Density of states near the Fermi level, surface energy and work function of films with (010) faces

Take 7 films with (010) faces. Their density of states near the Fermi level, surface energy and work function were worked out with PBE in VASP 6.6.1, and that is what the table shows.

| crystal | crystal structure | film | DOS within 0.2 eV of the Fermi level (states/eV per atom) | surface energy (J/m²) | work function (eV) |
|---|---|---|---|---|---|
| CaSb2(010) | P2_1/m | 10.7 Å | 0.6 | 0.6 | 3.990 |
| VSi(010) | Amm2 | 9.0 Å | 0.6 | 2.1 | 4.080 |
| TiTaSi4(010) | P2_1/m | 3.6 Å | 0.6 | 1.6 | 4.387 |
| NbIrGe(010) | Pnma | 7.8 Å | 0.8 | 2.2 | 4.580 |
| NbW2Mo3(010) | Cmm2 | 9.0 Å | 0.8 | 2.9 | 4.585 |
| NbW2(010) | Cmmm | 9.1 Å | 0.8 | 2.9 | 4.601 |
| TaIrSi(010) | Pnma | 5.7 Å | 0.7 | 2.8 | 4.700 |

Looking across the table, a higher surface energy tends to come with a higher density of states near the Fermi level. Compare TaIrSi(010) with NbIrGe(010). The surface energy is higher for TaIrSi(010) (2.8 J/m² against 2.2 J/m²), but the density of states near the Fermi level of TaIrSi(010) is lower (0.7 states/eV per atom against 0.8 states/eV per atom). Of the crystals here, 3 contain niobium. Their mean surface energy is 2.7 J/m², against 1.8 J/m² for the others.